### Calculated density and lattice parameter a of crystals with the Heusler structure

My calculations with LDA in ABINIT gave the density and lattice parameter a of the 21 crystals with the Heusler structure shown in the table.

```
crystal,density (g/cm³),a (Å)
VGaFe2,8.849,5.59
LiIn2Pt,10.716,6.44
NbAlRu2,9.491,6.09
ZrNi2Sn,9.249,6.17
LiGa2Pt,10.373,6.02
VAlFe2,7.244,5.58
LiNi2Si,6.376,5.42
VCdFe2,9.267,5.82
NaLi2Sb,3.584,6.65
MgInAg2,8.370,6.55
NaLi2Bi,5.194,6.80
HfAlNi2,10.249,5.94
LiAg2Si,7.338,6.10
HfNi2Sn,12.020,6.12
ZrGaNi2,8.675,5.97
LiGa2Ir,10.645,5.96
LiPd2Si,8.356,5.82
ZrInNi2,9.157,6.17
Li2MgIn,3.674,6.52
VInFe2,9.317,5.83
MgInNi2,7.811,6.02
```

At the top of the range for lattice parameter a is NaLi2Bi with 6.80 Å, and at the bottom is LiNi2Si with 5.42 Å. I also checked whether the lattice parameter a depends on the density, but the values in the table show no clear link. The lattice parameter a increases steadily through the series VAlFe2 5.58 Å, VGaFe2 5.59 Å, VInFe2 5.83 Å, in which one element is swapped for the next heavier one in the same group.

Since LDA usually underestimates volumes slightly, the densities I report are probably slightly too high.